For 9 films that contain germanium, we report the work function and maximum atomic spin moment as obtained from calculations with LDA, run in CP2K. Structural relaxation was done in a separate, earlier step with PBE, and the values here were computed on the resulting structures.

```
crystal         crystal structure   film  work function (eV)  max. spin moment of an atom (μB)
Co3Ge2(11-20)               P-6m2  3.9 Å               4.689                               1.4
Fe2SiGe(100)                 P2_1  4.6 Å               4.638                               2.2
MnNiGe(11-20)            P6_3/mmc  4.1 Å               4.598                               3.6
Fe3Ge(111)             Cu3Au type  6.3 Å               4.585                               2.5
CrGeTe2(10-10)              P-3m1  7.2 Å               4.543                               4.1
MnNi2Ge(110)              Heusler  6.2 Å               4.508                               4.2
FeGe(10-10)                P6/mmm  5.7 Å               4.258                               2.4
Mn2FeGe(100)                 Ama2  4.2 Å               4.166                               3.5
TiVGe4(110)                  F222  8.6 Å               4.113                               1.8
```

- Of all entries, MnNi2Ge(110) has the largest maximum atomic spin moment, at 4.2 μB, while Co3Ge2(11-20) has the smallest maximum atomic spin moment, at 1.4 μB.
- No clear trend connects the work function with the maximum atomic spin moment here.
- For the 3 crystals that contain manganese, the mean maximum atomic spin moment comes to 3.8 μB, against 2.4 μB for the other entries.